Listed here are 9 crystals of space group I-42d together with their density and lattice parameter c, each obtained from an SOGGA calculation in VASP 6.6.1.

\begin{tabular}{lrr}
\hline
crystal & density (g/cm³) & c (Å) \\
\hline
GaAgTe2 & 6.108 & 12.08 \\
AgInTe2 & 6.090 & 12.72 \\
InCuSe2 & 5.859 & 11.56 \\
InAgSe2 & 5.857 & 11.84 \\
GaAgSe2 & 5.807 & 11.05 \\
CdGeAs2 & 5.617 & 11.26 \\
CuInS2 & 4.905 & 11.01 \\
CdGeP2 & 4.685 & 10.79 \\
NaGaSe2 & 4.068 & 9.16 \\
\hline
\end{tabular}

The density ranges from 4.068 g/cm³ for NaGaSe2 to 6.108 g/cm³ for GaAgTe2. Taken as a whole, the table shows a tendency for the density to be higher in crystals whose lattice parameter c is larger. Not every pair follows the pattern. For AgInTe2 and GaAgTe2, the lattice parameters c are 12.72 Å and 12.08 Å, so AgInTe2 has the larger lattice parameter c, yet the densities are 6.090 g/cm³ and 6.108 g/cm³, and the density of AgInTe2 is the lower one. Among the 4 crystals that contain silver, the density averages 5.966 g/cm³, while the others average 5.027 g/cm³.